Table of entropy at 298 K, shear modulus and Grüneisen parameter for crystals of space group Cmmm

The table lists the entropy at 298 K, shear modulus and Grüneisen parameter of 15 crystals of space group Cmmm. I calculated all values with PET-OMAD-S in UPET.

| crystal | entropy at 298 K (J/(K·mol of atoms)) | shear modulus (GPa) | Grüneisen parameter at 300 K |
|---|---|---|---|
| Si3GeO8 | 10 | 185.54 | 1.187 |
| Si2GeSnO8 | 13 | 142.93 | 1.188 |
| ScAlGa2N4 | 17 | 138.48 | 2.068 |
| ScZrCo4Si4 | 22 | 100.27 | 1.565 |
| TiAl3 | 24 | 54.71 | 1.232 |
| TiTaAl6 | 24 | 87.75 | 1.711 |
| TaNbAl6 | 24 | 86.27 | 2.042 |
| ScZrNi4Si4 | 25 | 64.34 | 1.826 |
| ZrHfNi4Si4 | 26 | 65.17 | 1.923 |
| NbAl | 26 | 57.72 | 1.534 |
| NbMo3 | 29 | 79.95 | 1.500 |
| TiMo | 30 | 41.55 | 1.500 |
| BaSrAl8 | 31 | 20.20 | 1.712 |
| Al3Pd5 | 32 | 67.03 | 2.236 |
| Al3Ag | 33 | 30.25 | 2.143 |

Where the entropy at 298 K is higher, the shear modulus is mostly lower. The tendency does not hold for NbMo3 and TiAl3. With 29 J/(K·mol of atoms) against 24 J/(K·mol of atoms), NbMo3 has the higher entropy at 298 K, but its shear modulus, 79.95 GPa, is higher than that of TiAl3, 54.71 GPa.

I found a further exception in Al3Pd5 and NbAl. The entropy at 298 K of Al3Pd5 is higher (32 J/(K·mol of atoms) versus 26 J/(K·mol of atoms) for NbAl), but its shear modulus is higher than that of NbAl (67.03 GPa versus 57.72 GPa). The highest entropy at 298 K in the table belongs to Al3Ag (33 J/(K·mol of atoms)), the lowest to Si3GeO8 (10 J/(K·mol of atoms)). The mean entropy at 298 K is 19 J/(K·mol of atoms) for the 5 crystals that contain silicon and 27 J/(K·mol of atoms) for all other crystals in the table.